# Calculated maximum atomic spin moment and lattice parameter a for crystals of space group P1 that contain fluorine

The table lists the maximum atomic spin moment and lattice parameter a of 12 crystals of space group P1 that contain fluorine, all calculated with PBE+U in VASP 6.6.1.

| crystal | max. spin moment of an atom (μB) | a (Å) |
|---|---|---|
| NaLiVF6 | 0.98 | 5.031 |
| Li3V2AgF12 | 0.99 | 5.152 |
| Ca2V2O6F | 0.99 | 7.037 |
| NaVAgF6 | 1.01 | 5.361 |
| CsKCoF4 | 2.77 | 5.981 |
| Cs4CaCo3F12 | 2.79 | 6.350 |
| TlCo2F6 | 2.80 | 5.042 |
| KCaCoF6 | 3.27 | 5.353 |
| NaSrCoF6 | 3.28 | 5.538 |
| CsBe3FeF9 | 3.80 | 6.923 |
| FeB2O4F | 4.32 | 6.181 |
| FeCo2F9 | 4.39 | 5.213 |

Knowing the lattice parameter a of a crystal in this table tells us little about its maximum atomic spin moment.